For 9 films with (010) faces we calculated the work function and mean nearest-neighbour distance with r2SCAN+rVV10 in the unnamed plane-wave code, and the table collects those values.

```
crystal        crystal structure                     film  work function (eV)  mean nearest-neighbour distance (Å)
ZrHfTiN3(010)               Imm2                    4.5 Å                 2.9                                 2.14
Ni2SiGe(010)              Pmc2_1                   11.2 Å                 4.5                                 2.27
FeAsSe(010)               P2_1/c                    8.7 Å                 4.8                                 2.28
GaNiPdAs(010)             Pmn2_1                    5.6 Å                 5.1                                 2.40
NbWMo2(010)                 Cmm2                    4.5 Å                 4.6                                 2.56
Al6CoAg(010)                   –  12 Å, Co at the surface                 4.4                                 2.57
Al6NiAg(010)                   –  12 Å, Ni at the surface                 4.3                                 2.58
TiSi(010)                   Cmmm                    8.4 Å                 3.6                                 2.63
In2AuSb3(010)               Imm2                    7.0 Å                 4.9                                 2.76
```

Among these crystals, GaNiPdAs(010) has the largest work function, 5.1 eV, while ZrHfTiN3(010) has the smallest, 2.9 eV. So here the work function doesn't follow the mean nearest-neighbour distance in any obvious way.